### Computed minimum direct gaps of selected crystals with the antifluorite structure

This table holds calculated minimum direct gaps for 7 crystals with the antifluorite structure. The calculations used PBE0@PBE as implemented in GPAW 26.7.0. All structures had been relaxed with PBEsol prior to the calculations. Mean atomic mass: from the formula, not computed.

| crystal | minimum direct gap (eV) | mean atomic mass (u) |
|---|---|---|
| Na2S | 4.2 | 26.0 |
| Na2Se | 3.6 | 41.7 |
| Rb2S | 4.2 | 67.7 |
| K2Se | 3.9 | 52.4 |
| Li2S | 6.1 | 15.3 |
| Li2O | 7.8 | 10.0 |
| K2O | 4.6 | 31.4 |

A higher mean atomic mass mostly goes with a smaller minimum direct gap in this table. Rb2S runs against this: its mean atomic mass is higher than that of Na2Se (67.7 u against 41.7 u), yet its minimum direct gap is larger (4.2 eV against 3.6 eV). Na2Se sits at the bottom in minimum direct gap with 3.6 eV. Li2O sits at the top with 7.8 eV.